The table below gives the densities of states near the Fermi level of 9 crystals that contain antimony, which I calculated with r2SCAN in GPAW. All structures used here had first been relaxed with PBEsol. The mean atomic mass column comes from the formula alone, not from the calculations.

```
crystal,mean atomic mass (u),DOS within 0.2 eV of the Fermi level (states/eV per atom)
HfCrSb2 (P-3m1),118.50,0.57
Ga2SbCl (R-3m),74.16,0.41
Rb2SbBr6 (Fm-3m),85.79,0.32
GaSb2AsP2 (P3m1),75.02,0.19
Cd2SbCl (R3m),95.51,0.17
GaInSbP (R3m),84.32,0.11
MgCuSb (half-Heusler),69.87,0.10
LaSb (rock salt),130.34,0.09
In2SbP (R3m),95.59,0.02
```

In this set, knowing the density of states near the Fermi level of a crystal tells little about its mean atomic mass. Averaged over the 3 crystals that contain phosphorus, the density of states near the Fermi level is 0.11 states/eV per atom. For the rest it is 0.28 states/eV per atom. I find the largest value of density of states near the Fermi level for HfCrSb2, 0.57 states/eV per atom, and the smallest for In2SbP, 0.02 states/eV per atom.